Computed maximum shift of a host atom, density of states near the Fermi level and defect formation energy of selected point defects in crystals that contain germanium

The table lists the maximum shift of a host atom, density of states near the Fermi level and defect formation energy of 11 point defects in crystals that contain germanium, as calculated at the PBEsol level with the unnamed plane-wave code.

| crystal | crystal structure | defect | max. shift of a host atom (Å) | DOS within 0.4 eV of the Fermi level (states/eV per atom) | defect formation energy (eV) |
|---|---|---|---|---|---|
| SrAlGe | P-6m2 | Al-on-Ge antisite, cell of 24 atoms | 0.021 | 0.4 | 0.80 |
| Si3GeC2 | Cmc2_1 | Ge-on-Si antisite (site 2 of 3), cell of 24 atoms | 0.083 | 0.2 | 0.77 |
| CeMn2Ge2 | I4/mmm | Ge vacancy, cell of 24 atoms | 0.085 | 1.7 | 3.50 |
| LaAl2Ge2 | P-3m1 | La vacancy, −1.5% biaxial strain in the (0001) plane, cell of 44 atoms | 0.101 | 0.3 | 2.90 |
| Si2Ge3Sn | P3m1 | Ge-on-Sn antisite, cell of 24 atoms | 0.148 | 0.1 | −0.27 |
| HfTiSi3Ge | C2 | Hf-on-Ge antisite, cell of 36 atoms | 0.150 | 0.4 | 1.26 |
| CoNi3Si3Ge | Pm | Ge-on-Ni antisite (next to 2 Co, 2 Ge, 2 Ni and 4 Si), cell of 32 atoms | 0.240 | 0.3 | 2.76 |
| PtIrSiGe | Pmc2_1 | Ir-on-Si antisite, cell of 32 atoms | 0.271 | 0.4 | 3.89 |
| Sr2Ni2SiGe | Pmm2 | Si vacancy, cell of 23 atoms | 0.298 | 0.8 | 2.18 |
| Si4GeSn2C5 | Cm | C interstitial, cell of 37 atoms | 0.652 | 0.1 | 3.65 |
| Si3Ge7C4 | R3m | C vacancy (site 3 of 4), cell of 41 atoms | 0.689 | 0.2 | 0.23 |

From the values obtained, no clear connection between the maximum shift of a host atom and the density of states near the Fermi level is found. Among the crystals listed, the maximum shift of a host atom is largest for the C vacancy in Si3Ge7C4, at 0.689 Å, and smallest for the Al-on-Ge antisite in SrAlGe, at 0.021 Å.

All defects are neutral. Their energies are given for atoms exchanged with the pure elements.